**Results for crystals of space group I-4m2: density of states near the Fermi level, basal-plane product of resistivity and mean free path and shear modulus**

The table lists density of states near the Fermi level, basal-plane product of resistivity and mean free path and shear modulus for 7 crystals of space group I-4m2. We compute all values with PBEsol in VASP.

| crystal | DOS within 0.2 eV of the Fermi level (states/eV per atom) | basal-plane product of resistivity and mean free path (×10⁻¹⁶ Ω m²) | shear modulus (GPa) |
|---|---|---|---|
| TiAl2Ir | 0.462 | 25.073 | 71.4 |
| ZrPtRuSi2 | 0.370 | 16.154 | 99.8 |
| HfNiRuSi2 | 0.456 | 15.859 | 95.7 |
| TiNbAl2 | 0.677 | 15.587 | 68.2 |
| TiPtRuSi2 | 0.518 | 15.286 | 70.0 |
| AlCuPt2 | 0.374 | 15.075 | 45.3 |
| TiAl2Ag | 0.763 | 11.882 | 53.6 |

The basal-plane product of resistivity and mean free path and the shear modulus tend to rise together here: a larger basal-plane product of resistivity and mean free path usually comes with a higher shear modulus. TiAl2Ir and ZrPtRuSi2 do not fit the tendency. With the larger basal-plane product of resistivity and mean free path (25.073 ×10⁻¹⁶ Ω m² against 16.154 ×10⁻¹⁶ Ω m²), TiAl2Ir still has the lower shear modulus (71.4 GPa against 99.8 GPa). The shear modulus is highest for ZrPtRuSi2 (99.8 GPa) and lowest for AlCuPt2 (45.3 GPa).